### Calculated density of states near the Fermi level, formation energy and volume per atom for crystals that contain indium

This table holds calculated density of states near the Fermi level, formation energy and volume per atom for 16 crystals that contain indium. The method is PBEsol, and the program is the unnamed code. The column with the mean atomic mass needs no calculation. The formula fixes it.

| crystal | structure | mean atomic mass (u) | DOS within 0.2 eV of the Fermi level (states/eV per atom) | formation energy (eV/atom) | volume per atom (Å³) |
|---|---|---|---|---|---|
| InCu7 | Fm-3m | 70.0 | 0.24 | 0.04 | 12.52 |
| Nb2InC | P6_3/mmc | 78.2 | 0.44 | -0.52 | 15.49 |
| Sc3InN | Pm-3m | 52.7 | 0.46 | -1.23 | 17.22 |
| InPd | R-3m | 110.6 | 0.38 | -0.40 | 17.74 |
| GaInAg2 | P4/mmm | 100.1 | 0.33 | 0.01 | 18.25 |
| In3PN2 | P3m1 | 67.2 | 0.12 | 0.08 | 18.42 |
| LaInCu2 | Heusler | 95.2 | 0.39 | -0.26 | 19.43 |
| AlIn4Sb2N3 | Cm | 77.2 | 0.25 | -0.09 | 19.60 |
| InAu | Cm | 155.9 | 0.37 | -0.08 | 20.72 |
| In3Ag3AuSb | Pmm2 | 123.3 | 0.35 | -0.01 | 21.05 |
| In3Ni | P6_3/mmc | 100.8 | 0.51 | 0.12 | 22.97 |
| In4Au | Ccce | 131.2 | 0.38 | -0.12 | 24.22 |
| InSe | I4/mmm | 96.9 | 0.16 | -0.46 | 24.28 |
| InSb | R-3m | 118.3 | 0.62 | 0.01 | 27.49 |
| InSbSe4 | Cmmm | 92.1 | 0.54 | -0.04 | 27.50 |
| AlInBiP | R3m | 95.4 | 0.23 | 0.00 | 28.10 |

The density of states near the Fermi level ranges from 0.12 states/eV per atom for In3PN2 up to 0.62 states/eV per atom for InSb. The mean atomic mass and the density of states near the Fermi level vary here without any clear connection. The mean atomic mass of LaInCu2 is 95.2 u, that of InSe 96.9 u, close to each other. Yet the density of states near the Fermi level is 0.39 states/eV per atom for LaInCu2 and 0.16 states/eV per atom for InSe.